# Crystals of space group Cm: formation energy, density, band gap and volume per atom

The following table holds calculated formation energy, density, band gap and volume per atom for 11 crystals of space group Cm. We run all calculations with r2SCAN in VASP. The calculations do not establish that each crystal can be made, and a few of them exist only on paper.

```
crystal      formation energy (eV/atom)  density (g/cm³)  band gap (eV)  volume per atom (Å³)
Al3GaSe6                        -0.8592              4.7           1.38                  22.2
Al5GaSb2As4                     -0.4664              4.2           1.35                  24.9
Cd5PbSe3S3                      -0.7037              5.4           1.19                  28.5
Pb6Te3SeS2                      -0.5687              7.8           0.92                  31.4
BiSbTe2Se                       -0.2481              6.6           0.62                  33.2
SnPb5Se3S3                      -0.6276              7.4           0.51                  27.8
Ga2SbP                          -0.2856              5.0           0.35                  24.3
Al2InBAs4                       -0.2297              4.6           0.28                  21.8
TaNb3Bi2As2                     -0.2088             10.6           0.00                  20.2
Ta3NbN5                         -1.2938             11.6           0.00                  11.2
Ta3VB4                          -0.8432             12.3           0.00                  10.8
```

As a rule, where the volume per atom is larger, the band gap is larger too. The tendency does not hold for BiSbTe2Se and Al3GaSe6. With 33.2 Å³ against 22.2 Å³, BiSbTe2Se has the larger volume per atom, yet its band gap (0.62 eV) is smaller than that of Al3GaSe6 (1.38 eV). At the top of the range for volume per atom stands BiSbTe2Se with 33.2 Å³. At the bottom stands Ta3VB4 with 10.8 Å³.